**Calculated values of minimum direct gaps for crystals that contain sulfur**

We calculate the minimum direct gaps of 16 crystals that contain sulfur with LDA (VWN) in FLEUR MaX-R8.1, and the table below gives the results. These calculations start from structures that we relax beforehand with PBE+D3(BJ). The mean atomic mass does not come from the calculations: it follows from the formula.

```
crystal           minimum direct gap (eV)  mean atomic mass (u)
W3MoSe6S2 (P3m1)                     0.69                 98.78
Ga4Se3S (R3m)                        0.71                 68.48
BaBiS2F (P4/nmm)                     0.85                 85.89
GeSnS4 (P2/m)                        0.86                 53.26
ZrS2 (P2_1/c)                        0.91                 51.78
Se2S (C2)                            0.92                 63.33
In2S3 (P-3m1)                        0.92                 65.16
MoSeS (P3m1)                         1.10                 68.99
Mo2TeS3 (P2_1/m)                     1.14                 69.28
GaS (P-6m2)                          1.28                 50.89
ZrS2 (CdI2 type)                     1.29                 51.78
ZrSn4S10 (P-3m1)                     1.29                 59.11
WMoSe2S2 (Cm)                        1.37                 83.64
W2SeS3 (Cm)                          1.47                 90.47
MoSeS (P-3m1)                        1.58                 68.99
WS2 (P6_3/mmc)                       1.81                 82.65
```

Of all entries, WS2 shows the largest minimum direct gap (1.81 eV) and W3MoSe6S2 the smallest minimum direct gap (0.69 eV). Sorting by minimum direct gap leaves the mean atomic mass without a clear pattern. BaBiS2F and GeSnS4 have nearly the same minimum direct gap (0.85 eV and 0.86 eV), but clearly different values of mean atomic mass: 85.89 u and 53.26 u.